This table holds the calculated Fermi velocities of 6 crystals with the rock-salt structure that contain nitrogen. The calculations were done in FLEUR at the PBEsol level. The column with the mean atomic mass needs no calculation, since the formula alone determines it.

```json
[
  {"crystal": "TaN", "mean atomic mass (u)": 97, "mean Fermi velocity (×10⁵ m/s)": 10.2},
  {"crystal": "HfN", "mean atomic mass (u)": 96, "mean Fermi velocity (×10⁵ m/s)": 11.0},
  {"crystal": "SnN", "mean atomic mass (u)": 66, "mean Fermi velocity (×10⁵ m/s)": 8.2},
  {"crystal": "CrN", "mean atomic mass (u)": 33, "mean Fermi velocity (×10⁵ m/s)": 2.5},
  {"crystal": "VN", "mean atomic mass (u)": 32, "mean Fermi velocity (×10⁵ m/s)": 4.5},
  {"crystal": "TiN", "mean atomic mass (u)": 31, "mean Fermi velocity (×10⁵ m/s)": 7.3}
]
```

Of all crystals here, CrN comes out with the lowest Fermi velocity, 2.5 ×10⁵ m/s. At the other end is HfN, with 11.0 ×10⁵ m/s. In most cases, the crystal with the higher mean atomic mass also has the higher Fermi velocity. This does not hold for CrN and TiN. The mean atomic mass of CrN is higher (33 u against 31 u), but its Fermi velocity of 2.5 ×10⁵ m/s is lower than the 7.3 ×10⁵ m/s of TiN.